### Overview of lattice parameter a, bulk modulus, density and formation energy in crystals of the Cu3Au type

Calculated with r2SCAN in VASP, the lattice parameter a, bulk modulus, density and formation energy of 9 crystals of the Cu3Au type are collected in the table below.

```
crystal  a (Å)  bulk modulus (GPa)  density (g/cm³)  formation energy (eV/atom)
BaIn3    4.995                  34              6.4                      -0.333
Th3Sc    4.975                  53             10.0                       0.038
TiPd3    3.897                 199             10.3                      -0.661
AuPt3    3.986                 240             20.5                       0.054
MnAu3    4.096                 138             15.6                      -0.184
LaBi3    5.008                  56             10.1                      -0.613
CaAg3    4.353                  61              7.3                      -0.107
Pd3Pt    3.918                 209             14.2                      -0.019
Mn3Sn    4.056                  60              7.1                      -0.005
```

With 20.5 g/cm³, AuPt3 has the highest density listed, while BaIn3 has the lowest at 6.4 g/cm³. As a rule, a higher density goes with a higher bulk modulus in this table, though not in every case.

Compared with Mn3Sn, Th3Sc has the higher density (10.0 g/cm³ against 7.1 g/cm³), yet its bulk modulus, at 53 GPa against 60 GPa, is lower. A further exception is LaBi3: its density of 10.1 g/cm³ is higher than the 7.3 g/cm³ of CaAg3, yet its bulk modulus, 56 GPa, is lower than that of CaAg3 (61 GPa). For TiPd3, density is 10.3 g/cm³ and bulk modulus is 199 GPa. For LaBi3, density is nearly the same at 10.1 g/cm³, while bulk modulus is clearly different at 56 GPa.